Calculated minimum direct gaps of crystals of space group R-3m that contain nitrogen

We used VASP with AM05 to calculate the minimum direct gaps of 8 crystals of space group R-3m that contain nitrogen. The table shows the values. Before these calculations, the structures were relaxed with PBE. The column for mean atomic mass is derived from the formula alone.

| crystal | mean atomic mass (u) | minimum direct gap (eV) |
|---|---|---|
| ZrRuN2 | 55.08 | 0.635 |
| ScGaN2 | 35.67 | 2.663 |
| Sc4In3N7 | 44.45 | 1.546 |
| ScInN2 | 46.95 | 2.306 |
| Al3In2N5 | 38.06 | 2.131 |
| Sc3In2N5 | 43.45 | 1.790 |
| Ga3In2N5 | 50.88 | 0.667 |
| Y3In2N5 | 56.64 | 1.669 |

The minimum direct gap tends to fall as the mean atomic mass rises. An exception is ScInN2. Its mean atomic mass is higher than that of Sc3In2N5 (46.95 u against 43.45 u), but its minimum direct gap is larger: 2.306 eV against 1.790 eV. A second deviation occurs for Y3In2N5 and Ga3In2N5. Although the mean atomic mass of Y3In2N5 is higher (56.64 u against 50.88 u), its minimum direct gap is larger (1.669 eV against 0.667 eV).